### Fluorine vacancies in crystals that contain fluorine: maximum gap near the Fermi level, maximum atomic spin moment, outward shift of the neighbours and maximum shift of a host atom

These are calculated values, not measured ones: maximum gap near the Fermi level, maximum atomic spin moment, outward shift of the neighbours and maximum shift of a host atom for 19 fluorine vacancies in crystals that contain fluorine, computed with PBEsol using GPAW 26.7.0.

<table>
<tr><th>crystal</th><th>crystal structure</th><th>defect</th><th>max. gap near the Fermi level (eV)</th><th>max. spin moment of an atom (μB)</th><th>mean outward shift of neighbours (Å)</th><th>max. shift of a host atom (Å)</th></tr>
<tr><td>AlF3</td><td>R-3c</td><td>F vacancy, cell of 31 atoms</td><td>5.0</td><td>0.10</td><td>-0.03</td><td>0.1</td></tr>
<tr><td>BaClF</td><td>P4/nmm</td><td>F vacancy, cell of 23 atoms</td><td>4.2</td><td>0.03</td><td>0.03</td><td>0.0</td></tr>
<tr><td>BaIF</td><td>P4/nmm</td><td>F vacancy, cell of 23 atoms</td><td>2.7</td><td>0.03</td><td>0.05</td><td>0.1</td></tr>
<tr><td>LuYF6</td><td>P2/m</td><td>F vacancy (next to 3 F, 2 Lu and 1 Y), cell of 31 atoms</td><td>5.0</td><td>0.10</td><td>-0.05</td><td>0.3</td></tr>
<tr><td>Sr3CaHF7</td><td>Amm2</td><td>F vacancy (site 4 of 5), cell of 23 atoms</td><td>3.2</td><td>0.03</td><td>0.01</td><td>0.1</td></tr>
<tr><td>MnFe3F8</td><td>Cmmm</td><td>F vacancy (site 1 of 3), cell of 23 atoms</td><td>0.3</td><td>4.45</td><td>-0.40</td><td>0.5</td></tr>
<tr><td>K2GeF6</td><td>P-3m1</td><td>F vacancy, cell of 26 atoms</td><td>3.4</td><td>0.23</td><td>-0.08</td><td>0.2</td></tr>
<tr><td>Cs2MnF6</td><td>Fm-3m</td><td>F vacancy, cell of 35 atoms</td><td>1.0</td><td>3.49</td><td>-0.03</td><td>0.2</td></tr>
<tr><td>RbKMg2F6</td><td>P4/mmm</td><td>F vacancy (site 1 of 3), cell of 29 atoms</td><td>5.0</td><td>0.04</td><td>0.01</td><td>0.0</td></tr>
<tr><td>CaF2</td><td>fluorite</td><td>F vacancy, cell of 23 atoms</td><td>5.4</td><td>0.03</td><td>0.02</td><td>0.0</td></tr>
<tr><td>NaBF4</td><td>Cmcm</td><td>F vacancy (site 2 of 2), cell of 35 atoms</td><td>5.1</td><td>0.13</td><td>-0.06</td><td>0.1</td></tr>
<tr><td>RbKAl2F8</td><td>Cmmm</td><td>F vacancy (site 3 of 3), cell of 23 atoms</td><td>4.9</td><td>0.15</td><td>-0.02</td><td>0.1</td></tr>
<tr><td>K2NiF4</td><td>I4/mmm</td><td>F vacancy (next to 1 Ni), cell of 27 atoms</td><td>0.4</td><td>1.58</td><td>-0.12</td><td>0.3</td></tr>
<tr><td>CaCrF4</td><td>I4/mcm</td><td>F vacancy, cell of 23 atoms</td><td>0.7</td><td>3.73</td><td>-0.12</td><td>0.1</td></tr>
<tr><td>Cs2PtF6</td><td>Fm-3m</td><td>F vacancy, cell of 35 atoms</td><td>1.2</td><td>0.56</td><td>-0.13</td><td>0.2</td></tr>
<tr><td>BaSrF4</td><td>P4/mmm</td><td>F vacancy, cell of 23 atoms</td><td>5.1</td><td>0.03</td><td>0.00</td><td>0.1</td></tr>
<tr><td>K3SiF7</td><td>P4/mbm</td><td>F vacancy (3-fold site), cell of 43 atoms</td><td>3.6</td><td>0.23</td><td>-0.13</td><td>0.1</td></tr>
<tr><td>Mg3NiF8</td><td>P2/m</td><td>F vacancy (site 1 of 4), cell of 23 atoms</td><td>0.7</td><td>1.41</td><td>0.19</td><td>0.4</td></tr>
<tr><td>SrF2</td><td>fluorite</td><td>F vacancy, cell of 23 atoms</td><td>5.3</td><td>0.03</td><td>0.02</td><td>0.0</td></tr>
</table>

The maximum gap near the Fermi level ranges from 0.3 eV for the F vacancy in MnFe3F8 up to 5.4 eV for the F vacancy in CaF2. The maximum atomic spin moment and the maximum gap near the Fermi level tend to move in opposite directions in this table. The F vacancy in NaBF4 has a larger maximum atomic spin moment than the F vacancy in BaIF (0.13 μB vs. 0.03 μB), yet the maximum gap near the Fermi level of the F vacancy in NaBF4 is larger: 5.1 eV vs. 2.7 eV.